The following values of band gaps were calculated for 6 crystals of space group Pmn2_1 with PBE+D3(BJ), using Quantum ESPRESSO 7.5. Structural relaxation preceded these calculations and was carried out with PBE. The column of mean atomic mass follows from composition alone.

```
crystal    band gap (eV)  mean atomic mass (u)
CuSeS               0.00                    58
AlGaInSb3           0.00                    96
GeSnO4              0.67                    43
InAlN2              0.97                    42
GaAlN2              2.75                    31
AlHO2               5.70                    15
```

Crystals with a larger band gap tend to have a lower mean atomic mass. Measured band gaps are usually larger than those obtained with PBE+D3(BJ).